# Films with (010) faces: ionisation energy and minimum direct gap

For 16 films with (010) faces, the ionisation energy and minimum direct gap were calculated with r2SCAN in VASP 6.6.1, and the results are collected in the table. The geometries come from an earlier relaxation with PBEsol.

```
crystal,crystal structure,film,ionisation energy (eV),minimum direct gap (eV)
CsPbI3(010),Pnma,9.5 Å,5.881,3.098
GeSnTeSe(010),R3m,8.4 Å,4.758,0.861
YSc3InN5(010),Imm2,9.2 Å,3.880,1.183
CaMgSi(010),Pnma,8.8 Å,3.371,0.568
Mg2ZnHg2Te5(010),Cm,6.8 Å,5.457,1.818
MgCd3S4(010),P2_1/m,9.5 Å,5.037,0.479
Ge4Te2SeS(010),Cm,10.0 Å,4.828,0.878
HfTiO4(010),P2_1/m,3.8 Å,7.939,4.624
AlGa3As2P2(010),Cm,5.9 Å,5.489,0.699
Ca2ZrSnS6(010),P2_1/c,3.5 Å,5.587,1.369
AlGa2AsP2(010),Cm,7.8 Å,5.614,1.648
Y2AlGaN4(010),Cm,5.2 Å,3.799,1.599
InBr(010),Cmcm,18.1 Å,4.395,1.626
Li4BrCl3(010),C2/m,3.6 Å,7.166,5.771
Zn2CdHgS4(010),Cm,9.9 Å,6.097,2.030
Al6Sb3AsP2(010),Cm,18.6 Å,4.950,1.197
```

The ionisation energy ranges from 3.371 eV for CaMgSi(010) to 7.939 eV for HfTiO4(010). The ionisation energy generally follows the minimum direct gap. A larger minimum direct gap usually comes with a higher ionisation energy, though not in every case. One counterexample is Y2AlGaN4(010), whose minimum direct gap of 1.599 eV is larger than that of MgCd3S4(010) (0.479 eV), although its ionisation energy, 3.799 eV, is lower than the 5.037 eV of MgCd3S4(010).